# Calculated distance to the site's neighbours and maximum atomic spin moment of selenium-doped crystals

The table below lists the distance to the site's neighbours and maximum atomic spin moment of 7 selenium-doped crystals, calculated with PBE in the unnamed plane-wave code.

| crystal | crystal structure | defect | mean distance to neighbours (Å) | max. spin moment of an atom (μB) |
|---|---|---|---|---|
| MnS | Cmc2_1 | Se-doped, cell of 32 atoms | 2.51 | 3.87 |
| Sc2Br3F3 | – | Se-doped, sheet, cell of 32 atoms | 2.82 | 0.49 |
| Cs2PtCl6 | Fm-3m | Se-doped, cell of 36 atoms | 2.43 | 0.44 |
| Cs2SnI3Br3 | Fmm2 | Se-doped, cell of 36 atoms | 2.56 | 0.38 |
| AuBr | Fddd | Se-doped, +2% biaxial strain in the (110) plane, cell of 32 atoms | 2.37 | 0.34 |
| K2PdBr4 | P4/mmm | Se-doped, cell of 28 atoms | 2.37 | 0.32 |
| CsCu2I3 | Cmcm | Se-doped, cell of 24 atoms | 2.29 | 0.17 |

In the majority of cases, the crystals of larger distance to the site's neighbours are also those of larger maximum atomic spin moment. One departure from the trend concerns Se-doped Sc2Br3F3 and Se-doped MnS. With 2.82 Å against 2.51 Å, Se-doped Sc2Br3F3 has the larger distance to the site's neighbours, but its maximum atomic spin moment (0.49 μB) is smaller than that of Se-doped MnS (3.87 μB). Among the crystals in the table, Se-doped Sc2Br3F3 has the largest distance to the site's neighbours, at 2.82 Å, and Se-doped CsCu2I3 has the smallest distance to the site's neighbours, at 2.29 Å.